## Results for antimony-doped crystals: distance to the site's neighbours, substitution energy and change in volume per atom

For 10 antimony-doped crystals, the distance to the site's neighbours, substitution energy and change in volume per atom were calculated with PET-OMat-S+D3(BJ) using UPET. The results are collected in the following table.

```
crystal    crystal structure                      defect  mean distance to neighbours (Å)  substitution energy (eV)  change in volume (%)
KLaTi2O6              P4/mmm  Sb-doped, cell of 40 atoms                            1.977                      5.37                  1.28
Sr3Ti2O7              I4/mmm  Sb-doped, cell of 48 atoms                            1.979                      5.30                  1.06
TiSiO4                 F-43m  Sb-doped, cell of 24 atoms                            1.988                      5.91                -12.13
ZrTiO4                 I-4m2  Sb-doped, cell of 30 atoms                            2.027                      5.44                  1.95
MgCu2SiS4             Pmn2_1  Sb-doped, cell of 32 atoms                            2.517                      2.57                  2.94
Ga2SeS                 P-6m2  Sb-doped, cell of 32 atoms                            2.613                      2.05                  1.36
WMoSe3S                 P3m1  Sb-doped, cell of 36 atoms                            2.682                      4.38                  2.21
InP              zinc blende  Sb-doped, cell of 32 atoms                            2.764                      0.59                  2.04
In2SeS                 P-6m2  Sb-doped, cell of 32 atoms                            2.778                      1.94                  1.34
Cd4Te3S                 Pmm2  Sb-doped, cell of 32 atoms                            2.971                      1.86                  1.48
```

Crystals with a larger distance to the site's neighbours tend to have a lower substitution energy, although the relation is not strict. The tendency does not hold for Sb-doped TiSiO4 and Sb-doped KLaTi2O6: with 1.988 Å the distance to the site's neighbours of Sb-doped TiSiO4 is larger than the 1.977 Å of Sb-doped KLaTi2O6, while the substitution energy of Sb-doped TiSiO4, 5.91 eV, is higher than that of Sb-doped KLaTi2O6, 5.37 eV. Averaged over the 4 crystals that contain oxygen, the distance to the site's neighbours is 1.993 Å. For the others, the average is 2.721 Å. The defects considered are neutral. Their energies are given relative to the pure elements, with which atoms are exchanged.